Each row of the table corresponds to one of 14 crystals that contain oxygen and gives its volume per atom and band gap. The values were calculated with r2SCAN using VASP.

```
crystal              volume per atom (Å³)  band gap (eV)
NbSiGeO6 (P2)                        17.1          0.000
Ba2ZrO4 (I4/mmm)                     16.9          3.602
La2O3 (P-3m1)                        16.4          4.242
Ba2SrZr3O9 (P4/mmm)                  14.7          3.744
SrHf2PbO6 (P4/mmm)                   13.9          3.743
HgSb2O6 (P-31m)                      13.3          1.116
CuSnO2 (P2_1/m)                      13.1          0.000
ScTaNbAlO8 (Cm)                      12.8          3.785
La2ScGaO6 (Fm-3m)                    12.5          3.576
CdCo7O8 (P3m1)                       12.2          0.000
Zr2SiGeO8 (I-4m2)                    11.4          5.221
Zr2HfGeO8 (Amm2)                     11.0          3.183
LiNbO2 (P6_3/mmc)                     9.5          1.835
CaBe3O4 (I-42m)                       8.7          5.682
```

The band gaps do not follow the volumes per atom in any clear way across this set. NbSiGeO6 and Ba2ZrO4 have nearly the same volume per atom, 17.1 Å³ and 16.9 Å³, but clearly different band gaps, 0.000 eV and 3.602 eV.